Calculated defect formation energy, density of states near the Fermi level and maximum shift of a host atom for point defects in crystals that contain hafnium

For 16 point defects in crystals that contain hafnium I calculated the defect formation energy, density of states near the Fermi level and maximum shift of a host atom with PBE in VASP. The results are in the table that follows.

```
crystal     crystal structure                                                                                               defect  defect formation energy (eV)  DOS within 0.4 eV of the Fermi level (states/eV per atom)  max. shift of a host atom (Å)
ZrHf2C2N                 P3m1  Zr-on-Hf antisite (next to 3 C and 3 N), +2.4% biaxial strain in the (0001) plane, cell of 24 atoms                         0.095                                                        0.2                            0.0
Hf3CN2                 I4/mmm                                                                          N vacancy, cell of 29 atoms                         3.393                                                        0.2                            0.1
Hf2TaC3                I4/mmm                                                                         Hf vacancy, cell of 29 atoms                         7.343                                                        0.2                            0.1
Hf2Ta3C5                 R-3m                                                                     H interstitial, cell of 31 atoms                         1.213                                                        0.2                            0.1
Hf4TiN5                  R-3m                                                           Hf vacancy (site 2 of 2), cell of 29 atoms                         2.171                                                        0.3                            0.2
ZrHfC2                 P4/mmm                                                                         Zr vacancy, cell of 31 atoms                         8.876                                                        0.3                            0.1
HfTiTa2Si8                 Pm                                                           Ta vacancy (site 1 of 2), cell of 23 atoms                         1.100                                                        0.3                            0.1
Hf5CN4                   I4/m                                                                     H interstitial, cell of 31 atoms                         1.530                                                        0.3                            0.1
HfTi2CN2                 P3m1                                                                         Hf vacancy, cell of 23 atoms                         4.913                                                        0.3                            0.1
HfTiSi4                  Amm2                                                                  Hf-on-Ti antisite, cell of 30 atoms                         0.117                                                        0.3                            0.1
Zr3HfN4                I4/mmm                                                                     C interstitial, cell of 33 atoms                         4.167                                                        0.3                            1.4
ZrHf3N4                 Pm-3m                                                                         Zr vacancy, cell of 31 atoms                         2.301                                                        0.3                            0.1
HfTiN2                   Cmmm                                                           Ti vacancy (site 2 of 2), cell of 23 atoms                         2.262                                                        0.3                            0.1
ZrHfTi2N4                R-3m                                                                         Hf vacancy, cell of 31 atoms                         2.731                                                        0.4                            0.1
Zr2HfTiN4              P4/mmm                                                                         Hf vacancy, cell of 31 atoms                         3.002                                                        0.4                            0.1
HfWCN                    P3m1                                                                          N vacancy, cell of 35 atoms                         3.453                                                        0.4                            0.0
```

No crystal in the table exceeds the Zr vacancy in ZrHfC2 in defect formation energy (8.876 eV), and none falls below the Zr-on-Hf antisite in ZrHf2C2N (0.095 eV). There is no consistent pattern linking defect formation energy to maximum shift of a host atom among these entries. Defect energies are given for neutral defects, with atoms exchanged with the pure elements.